### Computed lattice parameter b and volume per atom of crystals of space group Pm that contain antimony

We calculated lattice parameter b and volume per atom for 9 crystals of space group Pm that contain antimony. The method was vdW-DF-C09. The program was SIESTA. The results are listed below. The column of mean atomic mass comes from the chemical formula alone.

\begin{tabular}{lrrr}
\hline
crystal & b (Å) & volume per atom (Å³) & mean atomic mass (u) \\
\hline
GaIn3SbAs3 & 4.34 & 29.0 & 95 \\
InSb3Te5Se & 4.27 & 31.1 & 120 \\
GaIn3SbP3 & 4.21 & 26.8 & 79 \\
ScSb3Te5Se & 4.20 & 30.9 & 113 \\
GaSb3Te5Se & 4.18 & 30.4 & 115 \\
TaNb2SbO10 & 3.86 & 14.1 & 46 \\
TaSbO5 & 3.84 & 14.1 & 55 \\
AlB5Sb6 & 3.81 & 20.2 & 68 \\
GaIn3SbN3 & 3.45 & 19.2 & 72 \\
\hline
\end{tabular}

Crystals with a larger volume per atom mostly have a larger lattice parameter b as well. ScSb3Te5Se and GaIn3SbAs3 run against this tendency. The volume per atom of ScSb3Te5Se is larger, at 30.9 Å³ against 29.0 Å³. Yet its lattice parameter b is smaller, at 4.20 Å against 4.34 Å. The lattice parameter b ranges from 3.45 Å for GaIn3SbN3 to 4.34 Å for GaIn3SbAs3.